**Table of crystals that contain niobium: Debye temperature, elastic constant C44, elastic constant C11 and elastic constant C33**

This table covers 8 crystals that contain niobium. For each, the Debye temperature, elastic constant C44, elastic constant C11 and elastic constant C33 were computed with SevenNet-0. SevenNet 0.13.0 was used.

```
crystal,structure,elastic Debye temperature (K),C44 (GPa),C11 (GPa),C33 (GPa)
NbCo2Pt,P4/mmm,288.9,43.11,310.7,213.19
TaNbCo2,P4/mmm,181.5,15.44,200.2,217.18
NbCo3Rh3W,P-4m2,291.4,66.25,246.4,289.99
Nb7Cu6,R-3m,295.1,37.72,209.2,306.35
Ti3Nb2N5,R-3m,592.4,164.53,400.9,319.84
ZrTi2NbN4,P4/mmm,636.1,70.28,452.0,559.88
TaNbC2,P-6m2,471.8,77.47,392.9,610.48
NbN,WC type,650.2,144.20,472.8,742.70
```

At the top of the range in elastic constant C33 stands NbN, with 742.70 GPa. At the bottom stands NbCo2Pt, with 213.19 GPa. In most cases, a higher elastic constant C33 goes with a higher Debye temperature. Exceptions may occur.

TaNbCo2 is an exception. Its elastic constant C33 is higher than that of NbCo2Pt (217.18 GPa against 213.19 GPa). Yet its Debye temperature, 181.5 K, is lower than that of NbCo2Pt, 288.9 K. If only the 3 crystals that contain cobalt are taken, the mean elastic constant C33 is 240.12 GPa. For the others, the mean is 507.85 GPa.